Crystals that contain cobalt: calculated formation energy, mean nearest-neighbour distance and density

The formation energy, mean nearest-neighbour distance and density shown in the table for 8 crystals that contain cobalt are not measured but computed, using PET-OMat-S as implemented in UPET 0.3.1. Unlike the other columns, the mean atomic mass is not computed from the calculations. It is fixed by the formula alone.

```json
[
  {"crystal": "Al2CoCu7 (Pm)", "mean atomic mass (u)": 56, "formation energy (eV/atom)": -0.013, "mean nearest-neighbour distance (Å)": 2.51, "density (g/cm³)": 7.505},
  {"crystal": "Al8CoNi5Cu2 (Cmmm)", "mean atomic mass (u)": 43, "formation energy (eV/atom)": -0.537, "mean nearest-neighbour distance (Å)": 2.50, "density (g/cm³)": 5.901},
  {"crystal": "FeCo7 (Cmm2)", "mean atomic mass (u)": 59, "formation energy (eV/atom)": 0.006, "mean nearest-neighbour distance (Å)": 2.47, "density (g/cm³)": 8.945},
  {"crystal": "ZrCo6PtGe5 (P-6m2)", "mean atomic mass (u)": 77, "formation energy (eV/atom)": -0.251, "mean nearest-neighbour distance (Å)": 2.47, "density (g/cm³)": 9.539},
  {"crystal": "CoGe2 (CdI2 type)", "mean atomic mass (u)": 68, "formation energy (eV/atom)": 0.068, "mean nearest-neighbour distance (Å)": 2.41, "density (g/cm³)": 7.552},
  {"crystal": "Co2Ag2SiGe3 (Pm)", "mean atomic mass (u)": 72, "formation energy (eV/atom)": -0.029, "mean nearest-neighbour distance (Å)": 2.41, "density (g/cm³)": 7.716},
  {"crystal": "Nb2FeCoS2 (Pm)", "mean atomic mass (u)": 61, "formation energy (eV/atom)": -0.382, "mean nearest-neighbour distance (Å)": 2.34, "density (g/cm³)": 6.679},
  {"crystal": "Co3NiSi3Ge (Pm)", "mean atomic mass (u)": 49, "formation energy (eV/atom)": -0.428, "mean nearest-neighbour distance (Å)": 2.29, "density (g/cm³)": 6.659}
]
```

Crystals with a higher density tend to have a higher mean atomic mass as well, although this is a tendency rather than a strict rule. FeCo7 and CoGe2 run against this tendency. FeCo7 has the higher density (8.945 g/cm³ against 7.552 g/cm³), while its mean atomic mass of 59 u is lower than the 68 u of CoGe2. CoGe2 is the less dense of the two even though its atoms are heavier. The reason is that they take up more room, with a volume per atom of 14.97 Å³ against 10.87 Å³ for FeCo7. Since density is the mean atomic mass divided by the volume per atom, the extra volume more than cancels the extra mass. The density ranges from 5.901 g/cm³ for Al8CoNi5Cu2 up to 9.539 g/cm³ for ZrCo6PtGe5, so these two crystals mark the lowest and the highest density in the table.